For this table we took 9 crystals of space group Cmcm and ran PBE0@PBE calculations in GPAW to get their minimum direct gaps. All the crystal structures had been relaxed beforehand with rev-vdW-DF2, and those were the structures the calculations used. The mean atomic mass column came from the formulas, not from the calculations.

| crystal | mean atomic mass (u) | minimum direct gap (eV) |
|---|---|---|
| InBr | 97.36 | 2.394 |
| Pb3SeO6 | 79.66 | 3.745 |
| Pb3TeO6 | 84.52 | 2.627 |
| Ge3SO6 | 34.59 | 4.714 |
| PbSe | 143.09 | 1.716 |
| Pb3SO6 | 74.97 | 4.633 |
| AlInBN3 | 32.44 | 2.973 |
| AlGaBN3 | 24.92 | 4.278 |
| InI | 120.86 | 2.280 |

The largest minimum direct gap in the table belonged to Ge3SO6 (4.714 eV), and the smallest minimum direct gap belonged to PbSe (1.716 eV). We saw minimum direct gap run against mean atomic mass in the main, so that a higher mean atomic mass usually went with a smaller minimum direct gap. One exception was Ge3SO6 against AlGaBN3. Ge3SO6 had the higher mean atomic mass (34.59 u against 24.92 u), yet its minimum direct gap was larger, 4.714 eV against 4.278 eV. Down the group, Pb3SO6 4.633 eV, Pb3SeO6 3.745 eV, Pb3TeO6 2.627 eV, each step gave a smaller value of minimum direct gap than the one before.